**The substitution energy and distance to the site's neighbours of point defects in crystals that contain thallium**

Each row of the table is one of 10 point defects in crystals that contain thallium. The substitution energy and distance to the site's neighbours are given for each. The calculations used PBEsol and were run in Quantum ESPRESSO.

| crystal | crystal structure | defect | substitution energy (eV) | mean distance to neighbours (Å) |
|---|---|---|---|---|
| SrTl | P4/mmm | K-doped, +2.4% biaxial strain in the (001) plane, cell of 32 atoms | 1.02 | 3.7580 |
| LaTl3 | Cu3Au type | Hg-doped, cell of 32 atoms | 0.00 | 3.3628 |
| TlPF6 | R-3m | Pb-doped, cell of 32 atoms | 2.31 | 3.0813 |
| TlCl | Cmcm | Se-doped, cell of 24 atoms | 2.44 | 3.0505 |
| TlPt5Si | P4/mmm | Pb-doped, +2.25% biaxial strain in the (001) plane, cell of 28 atoms | -0.39 | 2.8973 |
| TlS | I4/mcm | Cd-doped, cell of 32 atoms | -0.38 | 2.5721 |
| VTl3S4 | I-43m | Se-doped, cell of 32 atoms | 0.22 | 2.2907 |
| NaTlO2 | R-3m | In-doped, cell of 28 atoms | -2.32 | 2.2162 |
| Tl3AsS3 | R3m | Si-doped, cell of 28 atoms | -0.25 | 2.0534 |
| TlAgGeF6 | F-43m | V-doped, cell of 36 atoms | -1.68 | 1.8524 |

Which crystal has the largest distance to the site's neighbours? It is K-doped SrTl, at 3.7580 Å. The smallest belongs to V-doped TlAgGeF6, at 1.8524 Å. A rough rule holds in this set. A larger distance to the site's neighbours tends to come with a higher substitution energy. Treat it as a tendency only. The trend does not hold for every pair. Compare K-doped SrTl with Se-doped TlCl. The distance to the site's neighbours of K-doped SrTl is 3.7580 Å, that of Se-doped TlCl is 3.0505 Å. But the substitution energy of K-doped SrTl is lower, at 1.02 eV against 2.44 eV. The mean distance to the site's neighbours is 2.3054 Å for the 3 crystals that contain sulfur. It is 2.8884 Å for the others in the table.

These are neutral defects. Their energies are given for atoms exchanged with the pure elements.